We calculated the elastic constant C11 and longitudinal speed of sound of 11 crystals that contain arsenic with PET-MAD-S 1.6, using UPET 0.3.1, and collected the results in the table below.

| crystal | structure | C11 (GPa) | longitudinal speed of sound (km/s) |
|---|---|---|---|
| In2SbAs | R3m | 80 | 3.708 |
| Al2InAsP4 | P3m1 | 109 | 5.585 |
| TaAs | I4_1md | 278 | 4.723 |
| InB3As4 | P-43m | 169 | 5.891 |
| In2AsP | P3m1 | 100 | 4.349 |
| K4BeAsP | R3m | 33 | 3.910 |
| Ga2InAs3 | I-4m2 | 112 | 4.434 |
| Na2Be2SbAs | P-6m2 | 135 | 4.728 |
| AlIn2SbAs2 | I-4m2 | 98 | 4.253 |
| SrPd2GeAs | I4mm | 132 | 4.080 |
| In5Sb4As | I-4m2 | 81 | 3.664 |

As a rule of thumb for this table, the higher the longitudinal speed of sound, the higher the elastic constant C11, although the trend is not strict. For Al2InAsP4 against TaAs it works the other way: the higher longitudinal speed of sound belongs to Al2InAsP4 (5.585 km/s against 4.723 km/s), but the elastic constant C11 of Al2InAsP4 is lower (109 GPa against 278 GPa). If we take only the 3 crystals that contain phosphorus, the mean elastic constant C11 is 81 GPa. For the rest it is 136 GPa.